The band gaps given here for 11 crystals that contain titanium are results of PBEsol0 calculations carried out with VASP. All structures had been relaxed with PBE before the values were calculated. Values of the mean atomic mass derive from the formula rather than from the calculations.

| crystal | band gap (eV) | mean atomic mass (u) |
|---|---|---|
| PbTiO3 (P4mm) | 3.905 | 61 |
| Ba2TiSnO6 (P4/mmm) | 4.293 | 54 |
| Ba2TiSnO6 (Amm2) | 3.993 | 54 |
| BaTi2PbO6 (R3m) | 4.566 | 54 |
| SrTi2PbO6 (Cmcm) | 3.327 | 49 |
| SrTiO3 (R3m) | 4.296 | 37 |
| NaLaTi2O6 (P4/mmm) | 4.077 | 35 |
| SrCaTi2O6 (I4mm) | 4.240 | 32 |
| TiO2 (P4_2/mnm) | 4.041 | 27 |
| TiSiO4 (C2) | 6.184 | 23 |
| TiSi4C5 (Imm2) | 2.773 | 22 |

The band gap and the mean atomic mass do not appear to be related in any clear way here. The band gap ranges from 2.773 eV for TiSi4C5 to 6.184 eV for TiSiO4. The band gap of Ba2TiSnO6 (P4/mmm) (4.293 eV) is close to that of SrTiO3 (4.296 eV), while the mean atomic mass differs markedly: 54 u against 37 u.

The calculations do not indicate whether each crystal can be made, and some of those listed exist only on paper.